## Density of states near the Fermi level and minimum direct gap of sheets that contain selenium

The table below gives the density of states near the Fermi level and minimum direct gap of 6 sheets that contain selenium. I calculated all values with PBE+D3(BJ) in VASP.

| crystal | form | DOS within 0.2 eV of the Fermi level (states/eV per atom) | minimum direct gap (eV) |
|---|---|---|---|
| ZrSnSe3S | 2 layers | 0.192 | 0.86 |
| ZrTeSe | 3 layers | 0.251 | 0.53 |
| TiSe2 | turned 180°, Se over Ti | 0.301 | 0.69 |
| GaSbTeSe2 | single layer | 0.314 | 0.82 |
| MoTeSe | 5 layers | 0.354 | 1.29 |
| ReSeS | single layer | 0.566 | 1.39 |

The table shows a general trend of higher densities of states near the Fermi level in crystals with larger minimum direct gaps. Compared with TiSe2, ZrSnSe3S has a larger minimum direct gap, 0.86 eV against 0.69 eV. Its density of states near the Fermi level, however, is lower: 0.192 states/eV per atom for ZrSnSe3S and 0.301 states/eV per atom for TiSe2. The density of states near the Fermi level ranges from 0.192 states/eV per atom for ZrSnSe3S to 0.566 states/eV per atom for ReSeS.